Notes on single layers: density of states near the Fermi level and work function

The table below covers 8 single layers. Its columns give the density of states near the Fermi level and work function. None of these values was measured. They come from PBE+D3(BJ) calculations in Quantum ESPRESSO.

| crystal | DOS within 0.2 eV of the Fermi level (states/eV per atom) | work function (eV) |
|---|---|---|
| B2TeS2 | 0.3 | 3.7 |
| GeSe2 | 0.3 | 5.5 |
| AlSb | 0.5 | 4.1 |
| SbP2 | 0.3 | 4.0 |
| CuSe | 0.6 | 5.6 |
| La2TeI2 | 0.5 | 3.8 |
| Al2GeI2 | 0.2 | 4.5 |
| LaBr2 | 1.5 | 4.0 |

The density of states near the Fermi level and the work function do not follow each other in any clear way in this set. The highest density of states near the Fermi level belongs to LaBr2 (1.5 states/eV per atom). The lowest density of states near the Fermi level belongs to Al2GeI2 (0.2 states/eV per atom).